Calculated with LDA in CP2K, the Fermi velocity and density of states near the Fermi level of 9 crystals of space group R-3m are collected in the table below.

| crystal | mean Fermi velocity (×10⁵ m/s) | DOS within 0.2 eV of the Fermi level (states/eV per atom) |
|---|---|---|
| CuBiSe2 | 5.5 | 0.21 |
| B2PN | 9.9 | 0.25 |
| Al3Ni | 6.9 | 0.30 |
| ZnSnTe2 | 8.3 | 0.32 |
| MgIn | 12.4 | 0.36 |
| InHg | 12.8 | 0.40 |
| GaAlSb2 | 9.2 | 0.52 |
| ZrSnS2 | 5.7 | 0.55 |
| LaNi2Si | 4.2 | 0.74 |

At 12.8 ×10⁵ m/s, the Fermi velocity of InHg is the highest in the set. That of LaNi2Si, 4.2 ×10⁵ m/s, is the lowest. Between the Fermi velocity and the density of states near the Fermi level, no clear relation can be seen in these results.